# Calculated shear modulus and volume per atom of crystals that contain bismuth

Calculations with PBE+D3(BJ) in VASP provide the shear modulus and volume per atom of the 17 crystals that contain bismuth shown in the table below.

```
crystal	structure	shear modulus (GPa)	volume per atom (Å³)
BiSbI6	P312	6.2	41.4
LiBiI4	C2/m	8.5	36.2
BiBr3	C2/m	5.3	35.6
BiSbBr6	C2	5.6	34.7
BiTe	P-3m1	24.9	33.7
BiTe	NiAs type	9.2	31.9
Bi2Te2Se	R3m	23.9	31.6
LiBiBr4	C2/m	8.2	29.7
TaBiCl8	P2	4.4	29.3
ScBiTe2S	R3m	28.1	27.5
BiAsTe2S	R3m	26.6	27.4
LiBiCl4	C2/m	8.5	25.6
LuBiS2O	P4/nmm	30.4	20.7
Bi3SbBr4O4	I4mm	25.7	20.7
BiSbBr2O2	Imma	24.2	20.4
Bi4Br3ClO4	I4mm	26.6	20.4
Bi4BrCl3O4	I4mm	29.3	19.3
```

Crystals with a larger volume per atom tend, on the whole, to have a lower shear modulus. One departure concerns LiBiI4 and TaBiCl8. With a volume per atom of 36.2 Å³, LiBiI4 exceeds TaBiCl8 (29.3 Å³), while its shear modulus, at 8.5 GPa, is higher than that of TaBiCl8, at 4.4 GPa. Another such case is that of ScBiTe2S and BiSbBr2O2. The volume per atom of ScBiTe2S, 27.5 Å³, is larger than that of BiSbBr2O2, 20.4 Å³, whereas the shear modulus of ScBiTe2S (28.1 GPa) is higher than that of BiSbBr2O2 (24.2 GPa). The series LiBiCl4 8.5 GPa, LiBiBr4 8.2 GPa, LiBiI4 8.5 GPa, in which one element descends its group, shows a shear modulus that changes direction along the way. The shear modulus is highest for LuBiS2O, at 30.4 GPa, and lowest for TaBiCl8, at 4.4 GPa. For BiTe (NiAs type) and Bi2Te2Se the volume per atom is practically the same (31.9 Å³ and 31.6 Å³), whereas the shear modulus is not (9.2 GPa and 23.9 GPa).